**Maximum zone-centre phonon frequency without LO shift, density and Fermi velocity for a set of crystals of three elements**

We report here the maximum zone-centre phonon frequency without LO shift, density and Fermi velocity of 6 crystals of three elements, each calculated with PBE in VASP.

| crystal | structure | max. phonon at Γ, no LO shift (cm⁻¹) | density (g/cm³) | mean Fermi velocity (×10⁵ m/s) |
|---|---|---|---|---|
| ZnCuSe2 | R3m | 203 | 5.36 | 4.21 |
| NiSiGe | half-Heusler | 256 | 6.00 | 7.73 |
| Mg2MnIn | Heusler | 216 | 4.51 | 5.37 |
| Al2RhRu | Heusler | 331 | 7.95 | 7.96 |
| TaWGe2 | P4/mmm | 257 | 12.00 | 4.74 |
| Nb2CN | R-3m | 672 | 7.91 | 7.23 |

Of all entries, TaWGe2 has the highest density (12.00 g/cm³) and Mg2MnIn the lowest (4.51 g/cm³). Crystals with a higher maximum zone-centre phonon frequency without LO shift tend to have a higher density as well.

For Nb2CN and TaWGe2, the trend does not hold: the maximum zone-centre phonon frequency without LO shift is 672 cm⁻¹ for Nb2CN and 257 cm⁻¹ for TaWGe2, whereas the density is 7.91 g/cm³ and 12.00 g/cm³, respectively, so the density of Nb2CN is lower. The maximum zone-centre phonon frequency without LO shift hardly distinguishes NiSiGe (256 cm⁻¹) from TaWGe2 (257 cm⁻¹), but the density does, at 6.00 g/cm³ and 12.00 g/cm³.